For each of 16 crystals that contain phosphorus, the workflow calculated the density of states near the Fermi level, maximum zone-centre phonon frequency without LO shift and elastic constant C12 with PBEsol, using the unnamed plane-wave code. The results are collected in the following table.

```
crystal     structure  DOS within 0.2 eV of the Fermi level (states/eV per atom)  max. phonon at Γ, no LO shift (cm⁻¹)  C12 (GPa)
B4PN3            P3m1                                                        0.1                               1120.29         17
AlB3As2P2         R3m                                                        0.2                                727.42         38
InBP2             R3m                                                        0.1                                719.52         48
NbVPC             R3m                                                        0.6                                646.23        118
Ta2BP            R-3m                                                        0.4                                640.09        111
Zr2PC           P-3m1                                                        0.6                                516.90        107
TaSiP          P4/nmm                                                        0.2                                474.07        119
Li2AuP       P6_3/mmc                                                        0.1                                438.35         89
TaReMoP3          P-6                                                        0.4                                432.59        143
TaVMoP3           P-6                                                        0.5                                403.36        110
Ta2NbP3         P-3m1                                                        0.7                                377.21        111
Nb2AsP          P-6m2                                                        0.2                                368.16        108
TaNbP2         P4/mmm                                                        0.7                                355.94        217
GaIn3Sb2P2        R3m                                                        0.0                                334.87         37
Ga4Sb3P         P-43m                                                        0.0                                307.20         41
In2SbP            R3m                                                        0.1                                293.49         36
```

The two properties tend to move together: where the elastic constant C12 is higher, the density of states near the Fermi level is usually higher too. One exception is TaSiP compared with Zr2PC. Although the elastic constant C12 of TaSiP is higher, at 119 GPa against 107 GPa, its density of states near the Fermi level of 0.2 states/eV per atom is lower than the 0.6 states/eV per atom of Zr2PC. Of the crystals in the table, TaNbP2 has the highest elastic constant C12, at 217 GPa, and B4PN3 the lowest elastic constant C12, at 17 GPa. A mean elastic constant C12 of 135 GPa is found for the 6 crystals that contain tantalum, and one of 64 GPa for the remaining crystals.

Some of these crystals exist only on paper, and calculations like these cannot show whether all of them can be made.